Exercise: band gap and effective electron mass for crystals that contain tin

The band gap and effective electron mass of 10 crystals that contain tin were calculated with r2SCAN. The program was VASP. The results are in the table. The structures used here come from an earlier relaxation with PBEsol.

```
crystal           band gap (eV)  electron mass (mₑ)
Ti3SnO8 (P-4)               4.2                 1.8
Ca2HfSnO6 (Pmm2)            4.0                 0.4
Sr3HfSnO7 (I4mm)            3.8                 0.5
Sc2Sn2O7 (Fd-3m)            3.5                 0.4
ZrSnPb2O6 (Pmm2)            2.8                 0.3
W3GeSn2O15 (Cm)             2.4                 1.7
SiGe4SnN8 (Pm)              2.3                 0.3
SiGeSn2O8 (I-4)             2.3                 0.2
WSnS5 (C2)                  0.4                 0.3
Si6GeSn5 (Cm)               0.4                 0.3
```

The effective electron mass ranges from 0.2 mₑ for SiGeSn2O8 to 1.8 mₑ for Ti3SnO8. The band gap and the effective electron mass mostly rise together. A crystal with a larger band gap usually has a larger effective electron mass. The trend has exceptions. One is Ca2HfSnO6. Its band gap is 4.0 eV, above the 2.4 eV of W3GeSn2O15. But its effective electron mass, 0.4 mₑ, is smaller than the 1.7 mₑ of W3GeSn2O15. Likewise, SiGeSn2O8 does not follow the trend when set beside WSnS5. It has a larger band gap (2.3 eV against 0.4 eV). Yet its effective electron mass is smaller (0.2 mₑ against 0.3 mₑ).